Mean nearest-neighbour distance, ionisation energy and band gap for a set of films that contain germanium

So far, 10 films that contain germanium have been calculated with r2SCAN+D3(BJ) in the unnamed plane-wave code, and their mean nearest-neighbour distance, ionisation energy and band gap are listed in the table.

| crystal | crystal structure | film | mean nearest-neighbour distance (Å) | ionisation energy (eV) | band gap (eV) |
|---|---|---|---|---|---|
| Ag2HgGeSe4(100) | I-42m | 14.7 Å | 2.45 | 6.05 | 0.7 |
| SiGeO4(010) | Cmmm | 6.1 Å | 1.77 | 8.33 | 3.4 |
| GeO2(10-11) | P3_121 | 6.9 Å | 1.71 | 7.97 | 2.3 |
| SiGeSnN4(010) | P2_1/m | 7.8 Å | 1.77 | 5.87 | 0.5 |
| ThGeO4(110) | I4_1/amd | 12.8 Å | 1.85 | 7.33 | 4.2 |
| Ag2GeTeS2(010) | Imm2 | 17.8 Å | 2.37 | 5.15 | 0.5 |
| Zn2GeSnAs4(100) | I-4 | 5.7 Å | 2.43 | 5.11 | 0.2 |
| Ga2SiGeO7(010) | Cm | 4.1 Å | 1.76 | 6.36 | 1.4 |
| MgGeN2(11-20) | P3m1 | 9.7 Å | 1.85 | 4.96 | 1.2 |
| ZnGeO3(11-20) | R-3 | 7.5 Å | 1.87 | 7.48 | 2.6 |

Among these crystals, ThGeO4(110) has the largest band gap (4.2 eV) and Zn2GeSnAs4(100) the smallest (0.2 eV). In general, the ionisation energy is higher where the band gap is larger, with some exceptions. Against this trend, MgGeN2(11-20) has a larger band gap than SiGeSnN4(010) (1.2 eV and 0.5 eV), but its ionisation energy of 4.96 eV is lower than the 5.87 eV of SiGeSnN4(010). The 5 crystals that contain oxygen have a mean band gap of 2.8 eV, and the others one of 0.6 eV.